Band gap, mean nearest-neighbour distance and density of crystals that contain oxygen

The band gap, mean nearest-neighbour distance and density in this table were calculated for 9 crystals that contain oxygen with r2SCAN+rVV10. The calculations were run in the unnamed plane-wave code. The column for mean atomic mass needs no calculation, since it follows from the chemical formula.

| crystal | structure | mean atomic mass (u) | band gap (eV) | mean nearest-neighbour distance (Å) | density (g/cm³) |
|---|---|---|---|---|---|
| CuO | P4_2/mmc | 39.77 | 0.0 | 1.927 | 6.2 |
| Sb2O5 | P2_1/c | 46.22 | 1.1 | 1.937 | 6.8 |
| Li2NbBiO6 | R3 | 41.18 | 2.1 | 2.006 | 5.9 |
| CaZnO2 | P-4m2 | 34.36 | 1.4 | 2.061 | 4.5 |
| Zn2NiO3 | P-3m1 | 39.57 | 1.6 | 2.107 | 7.0 |
| Ba2HfMnO6 | P4/mmm | 60.41 | 0.3 | 2.134 | 7.7 |
| Mg5CdPb6O12 | I4mm | 69.55 | 1.6 | 2.136 | 6.6 |
| La2ZrPbO6 | R-3 | 67.22 | 2.6 | 2.192 | 6.9 |
| SnPbO3 | cubic perovskite | 74.78 | 2.3 | 2.200 | 9.3 |

At 2.6 eV, the band gap of La2ZrPbO6 is the largest listed here. The smallest value, 0.0 eV, is that of CuO. Taken as a whole, the table shows a tendency for the mean nearest-neighbour distance to be larger in crystals whose band gap is larger. Not every pair follows the pattern. For Li2NbBiO6 and Ba2HfMnO6, the band gaps are 2.1 eV and 0.3 eV, so Li2NbBiO6 has the larger band gap, yet the mean nearest-neighbour distances are 2.006 Å and 2.134 Å, and the mean nearest-neighbour distance of Li2NbBiO6 is the smaller one. Among the 3 crystals that contain lead, the band gap averages 2.2 eV, while the others average 1.1 eV.

These results do not establish that every crystal listed can be made. Some of them are known only from calculations.